A comparison of crystals of four elements by bulk modulus, Debye temperature, longitudinal speed of sound and Poisson's ratio

For this report I calculated the bulk modulus, Debye temperature, longitudinal speed of sound and Poisson's ratio of 21 crystals of four elements with PET-OMat-S, using UPET, and the results are collected in the table.

```
crystal	bulk modulus (GPa)	elastic Debye temperature (K)	longitudinal speed of sound (km/s)	Poisson's ratio
TiTa2Nb3C6 (Pm)	291.58	627.17	7.4	0.257
Hf3Nb3C2N4 (Cm)	260.84	539.97	6.5	0.265
Sc3Al2InN6 (Cm)	193.99	757.95	8.6	0.229
W2MoSi4Ge2 (Fmm2)	193.18	531.59	6.4	0.202
B6As2PN3 (P31m)	187.21	820.64	9.0	0.243
YScAlN3 (P3m1)	185.60	682.55	8.2	0.261
MnGaPtRu (F-43m)	185.42	348.52	4.9	0.314
Ta2MnFeO8 (Cm)	158.58	432.71	6.1	0.335
Zr3Co3SiGe2 (P-6)	156.24	415.95	5.8	0.299
Ti2VMoSi4 (Pmm2)	154.69	488.96	6.9	0.316
ZrTiNb2Si8 (C222)	150.97	634.02	7.8	0.197
MnFeNiPd (Pmm2)	144.85	374.86	5.1	0.314
Zr3HfPt4Ge4 (P-43m)	142.04	284.37	4.5	0.324
Ca2HfPtO6 (C2/m)	140.10	430.23	5.5	0.296
Si3GeSnC3 (P3m1)	130.17	525.81	6.9	0.277
Y2ScGaN4 (P-42m)	121.99	406.66	6.2	0.343
TaFeS2O2 (P2/m)	110.99	379.69	5.4	0.310
ZrHfAlPd (F-43m)	109.24	76.50	3.6	0.486
LuScBiP (P2/m)	71.61	197.84	3.6	0.354
Cd6Te3Se2S (P31m)	39.71	167.75	3.3	0.346
CaMgAsI (Pmm2)	22.81	130.79	3.2	0.398
```

Of all the crystals in the table, ZrHfAlPd has the highest Poisson's ratio (0.486) and ZrTiNb2Si8 the lowest (0.197). As far as I can see, the Poisson's ratio tends to be lower where the Debye temperature is higher, with some exceptions. An example that breaks the pattern is YScAlN3 compared with W2MoSi4Ge2. Its Debye temperature (682.55 K) is higher than that of W2MoSi4Ge2 (531.59 K), and still its Poisson's ratio (0.261) is higher than the 0.202 of W2MoSi4Ge2.